For 11 crystals of space group P-3m1 we collect here the Fermi velocity and density of states near the Fermi level, obtained from calculations with LDA in FLEUR MaX-R8.1. The geometries used here come from an earlier relaxation with PBE. The mean atomic mass is included for reference. It comes from the formula, not from the calculations.

```
crystal  mean atomic mass (u)  mean Fermi velocity (×10⁵ m/s)  DOS within 0.2 eV of the Fermi level (states/eV per atom)
Mn2Pd                    72.1                             2.3                                                       1.74
Fe2Pd                    72.7                             2.4                                                       1.26
NaVS2                    34.5                             0.9                                                       1.11
Co2Pd                    74.8                             3.6                                                       0.92
TaMnP2                   74.5                             3.1                                                       0.59
CoMoP2                   54.2                             3.9                                                       0.56
NiAuSn2                 123.3                             6.9                                                       0.50
WMoN2                    77.0                             7.3                                                       0.45
Ti2CN                    30.4                             3.7                                                       0.44
HfMoP2                   84.1                             3.9                                                       0.42
CuAuGe2                 101.4                             9.8                                                       0.36
```

The density of states near the Fermi level spans a range from 0.36 states/eV per atom for CuAuGe2 to 1.74 states/eV per atom for Mn2Pd. On the whole, the density of states near the Fermi level is lower in crystals whose Fermi velocity is higher, although not in every case. A counterexample is provided by NiAuSn2 and Ti2CN. With a Fermi velocity of 6.9 ×10⁵ m/s, NiAuSn2 lies above Ti2CN at 3.7 ×10⁵ m/s, but its density of states near the Fermi level, at 0.50 states/eV per atom, is higher than the 0.44 states/eV per atom found for Ti2CN. Averaged over the 3 crystals that contain palladium, the density of states near the Fermi level is 1.31 states/eV per atom, compared with 0.55 states/eV per atom for the remaining ones.